**Results: mean nearest-neighbour distance and surface energy of films with (11-20) faces**

Calculated values of mean nearest-neighbour distance and surface energy are given for 8 films with (11-20) faces. All calculations were carried out in UPET 0.3.1 at the PET-OMAD-S+D3(BJ) level.

```
crystal,crystal structure,film,mean nearest-neighbour distance (Å),surface energy (J/m²)
GaInN2(11-20),P3m1,5.1 Å,1.94,1.8
InN(11-20),wurtzite,3.6 Å,2.05,1.5
AlB2P3(11-20),P3m1,8.5 Å,1.99,1.5
GaAlAs2(11-20),R3m,6.0 Å,2.43,1.0
Ga3In2P5(11-20),R3m,7.9 Å,2.38,1.0
Ga5As4P(11-20),R3m,4.0 Å,2.37,0.8
Cd5SeS4(11-20),R3m,6.2 Å,2.47,0.7
Zn4CdTe2Se3(11-20),R3m,6.2 Å,2.46,0.5
```

Of the crystals listed, GaInN2(11-20) has the highest surface energy, 1.8 J/m², and Zn4CdTe2Se3(11-20) has the lowest surface energy, 0.5 J/m². An inverse relation between surface energy and mean nearest-neighbour distance is observed: a higher surface energy mostly goes with a smaller mean nearest-neighbour distance. This does not hold for GaAlAs2(11-20) compared with Ga5As4P(11-20). With a higher surface energy, 1.0 J/m² versus 0.8 J/m², GaAlAs2(11-20) nonetheless has a larger mean nearest-neighbour distance, 2.43 Å versus 2.37 Å. Separating the 3 crystals that contain indium from the others gives mean surface energies of 1.4 J/m² and 0.9 J/m², respectively.